Computed elastic constant C13 and formation energy across crystals that contain selenium

We ran PBE+D3(BJ) calculations in VASP for 16 crystals that contain selenium. The table gives the resulting elastic constant C13 and formation energy for each of them.

| crystal | C13 (GPa) | formation energy (eV/atom) |
|---|---|---|
| In2SeS (P-3m1) | 13.37 | -0.53 |
| NbTeSe (P-3m1) | 18.29 | -0.63 |
| BiSe (P-3m1) | 29.70 | -0.33 |
| Ga3InSe2S2 (P3m1) | 10.85 | -0.59 |
| Sn3Se4S2 (R3) | 16.36 | -0.41 |
| ReTeSe (P-3m1) | 37.16 | 0.07 |
| Al4TeSe2S (P3m1) | 9.90 | -0.59 |
| BiSbSe3 (R3m) | 25.89 | -0.33 |
| NbSeS (R3m) | 10.02 | -1.01 |
| Re2Se3S (P-3m1) | 30.83 | -0.17 |
| MoTeSe (P6_3mc) | 15.63 | -0.45 |
| Hf3Se2S4 (P-3m1) | 8.78 | -1.57 |
| SnSeS (R3m) | 32.49 | -0.20 |
| ScAsTe2Se (R3m) | 33.73 | -0.73 |
| SnSe2 (CdI2 type) | 17.96 | -0.37 |
| TaNbW2Se8 (P-6m2) | 10.07 | -0.68 |

Among these crystals, ReTeSe has the highest elastic constant C13, at 37.16 GPa, while Hf3Se2S4 has the lowest elastic constant C13, at 8.78 GPa. The formation energy and the elastic constant C13 follow each other fairly well. A higher formation energy usually means a higher elastic constant C13. An exception to this trend shows up with Sn3Se4S2 and ScAsTe2Se. Although Sn3Se4S2 has the higher formation energy of the two (-0.41 eV/atom against -0.73 eV/atom), its elastic constant C13 is lower, at 16.36 GPa against 33.73 GPa.